For each of 9 point defects in crystals that contain platinum, the change in volume per atom, maximum atomic spin moment, density of states near the Fermi level and distance to the site's neighbours were calculated with PBEsol in VASP and entered in the table below.

| crystal | crystal structure | defect | change in volume (%) | max. spin moment of an atom (μB) | DOS within 0.4 eV of the Fermi level (states/eV per atom) | mean distance to neighbours (Å) |
|---|---|---|---|---|---|---|
| MnCo6Pt | P4/mmm | 8.33% Zn | 3.6 | 2.630 | 1.34 | 2.53 |
| Fe6Co2Ni3Pt | Amm2 | 8.33% Ru | 0.5 | 2.564 | 1.13 | 2.54 |
| MnNi6Pt | Fm-3m | Mg-doped, cell of 32 atoms | 0.6 | 3.421 | 1.21 | 2.56 |
| CoCuPt | P3m1 | 25% Ru | 1.9 | 1.750 | 1.03 | 2.62 |
| LiTiFePt | F-43m | Sc-doped, cell of 32 atoms | 1.8 | 1.009 | 1.02 | 2.63 |
| Mn2Pt2SnSb | R3m | 25% Cr | 0.0 | 3.677 | 0.51 | 2.66 |
| CoNi3PdPt3 | P-4m2 | 8.33% Cu | −0.9 | 1.903 | 1.29 | 2.66 |
| Cu2AgPt | Pmm2 | 6.25% Mn | 0.5 | 3.640 | 0.39 | 2.68 |
| PtIr6 | Immm | 25% Co | −1.0 | 1.366 | 1.03 | 2.69 |

The change in volume per atom ranges from −1.0 % for PtIr6 with 25% Co to 3.6 % for MnCo6Pt with 8.33% Zn. The distance to the site's neighbours and the change in volume per atom broadly run against each other: crystals whose distance to the site's neighbours is larger mostly have a smaller change in volume per atom. The tendency fails for Sc-doped LiTiFePt relative to Fe6Co2Ni3Pt with 8.33% Ru: the distance to the site's neighbours is larger for Sc-doped LiTiFePt (2.63 Å, as against 2.54 Å), whereas the change in volume per atom is larger (1.8 %, as against 0.5 %).